I ran MACE-MPA-0 calculations in MACE for 13 point defects in crystals that contain carbon. The table gives their change in volume per atom, distance to the site's neighbours and substitution energy.

```
crystal    crystal structure                      defect  change in volume (%)  mean distance to neighbours (Å)  substitution energy (eV)
HfNbCN                   R3m  Ti-doped, cell of 28 atoms                  -1.1                             2.22                     0.295
Zr2HfCN2                P3m1   H-doped, cell of 24 atoms                   0.2                             2.35                     2.753
SiSnC2                  P3m1  Al-doped, cell of 36 atoms                   0.5                             2.09                    -0.143
GeSn2C                Pmn2_1   B-doped, cell of 32 atoms                   0.5                             2.30                    -0.903
Ti2SnC              P6_3/mmc  Pb-doped, cell of 32 atoms                   0.5                             3.09                     0.631
Ta3AlC2             P6_3/mmc   B-doped, cell of 48 atoms                   0.5                             2.22                     0.238
Ti6CN5                  C2/m   O-doped, cell of 24 atoms                   0.6                             2.20                    -1.710
TaNbC                   P3m1  Hf-doped, cell of 27 atoms                   0.8                             2.24                    -0.195
Ti2PbC              P6_3/mmc  Hf-doped, cell of 32 atoms                   1.0                             2.24                     0.024
Si3C                      Pm  As-doped, cell of 24 atoms                   2.4                             2.17                     1.105
HfNb3C2N2              P-6m2   S-doped, cell of 32 atoms                   3.0                             2.45                     1.448
Si4SnC5                 P3m1   P-doped, cell of 30 atoms                   3.6                             2.20                     1.486
Si3Ge2C                   Cm   P-doped, cell of 36 atoms                   3.9                             2.36                    -1.249
```

There is no clear link between distance to the site's neighbours and substitution energy among these crystals. For substitution energy, H-doped Zr2HfCN2 is at the top with 2.753 eV. O-doped Ti6CN5 is at the bottom with -1.710 eV.